Using SIESTA 5.4.2 at the vdW-DF-cx level, we obtain the band gaps for 9 crystals of space group Pmm2. The table below summarizes them. All structures enter these calculations after a prior relaxation with PBE+D3(BJ). The formula of each crystal fixes its mean atomic mass, so this column is not a computed result.

| crystal | mean atomic mass (u) | band gap (eV) |
|---|---|---|
| Ga2B2PN3 | 29 | 0.000 |
| B3SbN4 | 26 | 0.000 |
| InB3N4 | 25 | 0.000 |
| ScB3N4 | 17 | 0.000 |
| InB3PN3 | 28 | 0.283 |
| AlB3PN3 | 17 | 1.372 |
| GaB3PN3 | 22 | 1.445 |
| ZrGePb2O6 | 67 | 2.076 |
| AlB3N4 | 14 | 2.399 |

In this table the mean atomic mass and the band gap show no clear relation. We find no steady trend in the band gap when a single element moves down its group: AlB3PN3 1.372 eV, GaB3PN3 1.445 eV, InB3PN3 0.283 eV.